For 14 crystals of space group Imm2, we calculated the density and volume per atom with PET-OMat-S, using UPET 0.3.1. The results are given below. The mean atomic mass is not a calculated result but follows directly from the chemical formula.

| crystal | density (g/cm³) | volume per atom (Å³) | mean atomic mass (u) |
|---|---|---|---|
| SiGeC14 | 3.9 | 7.11 | 17 |
| TiV3O8 | 4.4 | 10.40 | 27 |
| TaNbAl2O8 | 5.9 | 10.65 | 38 |
| Ti3Nb2C2N3 | 6.3 | 10.44 | 40 |
| Al2Ga2InP5 | 3.5 | 21.89 | 46 |
| Al2Ga3As3P2 | 4.1 | 22.50 | 55 |
| Hf2SiPbO8 | 8.4 | 11.93 | 60 |
| Zr2HfCN2 | 9.0 | 12.29 | 67 |
| Ge3TeSeS | 5.2 | 24.52 | 76 |
| Ge4Sn5C | 5.6 | 26.80 | 90 |
| Cd3TeSeS | 5.2 | 30.60 | 96 |
| Sn3TeSeS | 5.7 | 28.79 | 99 |
| Cd2SnTeSe2 | 6.5 | 26.70 | 105 |
| Pb3TeSeS | 7.7 | 30.85 | 143 |

The largest volume per atom in the set belongs to Pb3TeSeS, at 30.85 Å³, while SiGeC14 has the smallest volume per atom, at 7.11 Å³. The mean atomic mass mostly increases together with the volume per atom. Al2Ga2InP5 departs from this trend. Its volume per atom is larger than that of Hf2SiPbO8 (21.89 Å³ against 11.93 Å³), yet its mean atomic mass is lower (46 u against 60 u). A further exception involves Al2Ga3As3P2 and Zr2HfCN2: Al2Ga3As3P2 has the larger volume per atom (22.50 Å³ against 12.29 Å³ for Zr2HfCN2), while its mean atomic mass (55 u) is lower than that of Zr2HfCN2 (67 u).